## Calculated distance to the site's neighbours, substitution energy and change in volume per atom of point defects in crystals that contain tin

Using VASP at the PBE level, the distance to the site's neighbours, substitution energy and change in volume per atom were obtained for 9 point defects in crystals that contain tin. They are listed below.

| crystal | crystal structure | defect | mean distance to neighbours (Å) | substitution energy (eV) | change in volume (%) |
|---|---|---|---|---|---|
| ZnSnAs2 | P-4m2 | Bi-doped, cell of 32 atoms | 2.8590 | 1.80 | 4.2 |
| SnPb5Se6 | P2/m | Ag-doped, cell of 24 atoms | 2.9499 | 1.40 | -3.2 |
| Si2GeSn | R3m | C-doped, cell of 28 atoms | 2.1602 | 0.99 | -4.5 |
| TiSnS4 | Imma | Bi-doped, cell of 36 atoms | 2.7796 | 0.54 | 2.0 |
| Si3Ge4Sn | Amm2 | Sb-doped, −2% biaxial strain in the (001) plane, cell of 32 atoms | 2.6309 | 0.45 | 0.4 |
| Si5Ge2SnC4 | P3m1 | As-doped, cell of 36 atoms | 2.3950 | 0.22 | 4.6 |
| Si3Sn | P3m1 | P-doped, cell of 36 atoms | 2.3556 | -0.23 | -2.2 |
| Si3GeSnC3 | P3m1 | B-doped, cell of 32 atoms | 2.0870 | -1.44 | 0.8 |
| Si2GeSn3N8 | Pm | Ce-doped, cell of 28 atoms | 2.2344 | -3.11 | 1.1 |

There is a general tendency for the substitution energy to increase with the distance to the site's neighbours. As-doped Si5Ge2SnC4 and C-doped Si2GeSn go against this: As-doped Si5Ge2SnC4 has the larger distance to the site's neighbours (2.3950 Å against 2.1602 Å), yet its substitution energy is lower (0.22 eV against 0.99 eV). The largest distance to the site's neighbours belongs to Ag-doped SnPb5Se6 (2.9499 Å) and the smallest to B-doped Si3GeSnC3 (2.0870 Å).

The defects are neutral, and their energies are for atoms exchanged with the pure elements.